Calculations with SCAN in VASP 6.6.1 gave the mean nearest-neighbour distance and degree of spin polarisation near the Fermi level of 12 crystals of the CsCl type, which are collected in the table below.

| crystal | mean nearest-neighbour distance (Å) | degree of spin polarisation (%) |
|---|---|---|
| FeRh | 2.575 | 80.89 |
| CoPt | 2.599 | 74.83 |
| MnCo | 2.456 | 74.29 |
| MnRh | 2.606 | 72.09 |
| TiCo | 2.582 | 54.91 |
| HfCo | 2.724 | 51.54 |
| MnPd | 2.688 | 46.50 |
| CoSi | 2.384 | 43.11 |
| MnNi | 2.518 | 36.15 |
| CoGe | 2.504 | 26.51 |
| CoW | 2.581 | 15.11 |
| CoMo | 2.593 | 11.22 |

No clear relation between the degree of spin polarisation near the Fermi level and the mean nearest-neighbour distance was apparent in this table.